Calculations with MACE-MPA-0 in MACE provide the bulk modulus, minimum optical phonon frequency and shear modulus of 11 crystals of space group Pm, which are given in the table below.

```
crystal     bulk modulus (GPa)  min. optical phonon at Γ (cm⁻¹)  shear modulus (GPa)
AlGa5Sb3N3                23.1                               29                   11
CaZn3O4                  106.4                               81                   28
Hf3NiSi4                 144.7                               86                   58
TiCoPt2Si4               164.4                               75                   62
NiPd2PtSi4               155.5                               69                   65
Fe2NiPtB4                256.2                               92                   66
Co2NiPtB4                279.1                               98                   69
CoPtSiGe                 171.9                               74                   74
Co3IrSi4                 175.0                              115                   80
MnFe2PtB4                252.2                               96                   83
CoIr3Si4                 188.2                               81                   88
```

As the minimum optical phonon frequency increases, the bulk modulus mostly increases too. Not every pair follows this pattern. For Hf3NiSi4 the minimum optical phonon frequency is 86 cm⁻¹ and for CoPtSiGe it is 74 cm⁻¹, so Hf3NiSi4 has the higher minimum optical phonon frequency, yet the bulk modulus of Hf3NiSi4, 144.7 GPa, is lower than the 171.9 GPa of CoPtSiGe.

A further exception is found when Co3IrSi4 is compared with Fe2NiPtB4: Co3IrSi4 has the higher minimum optical phonon frequency (115 cm⁻¹ against 92 cm⁻¹), yet its bulk modulus is lower than that of Fe2NiPtB4 (175.0 GPa against 256.2 GPa). The 3 crystals that contain boron have a mean minimum optical phonon frequency of 95 cm⁻¹, while the others have one of 76 cm⁻¹.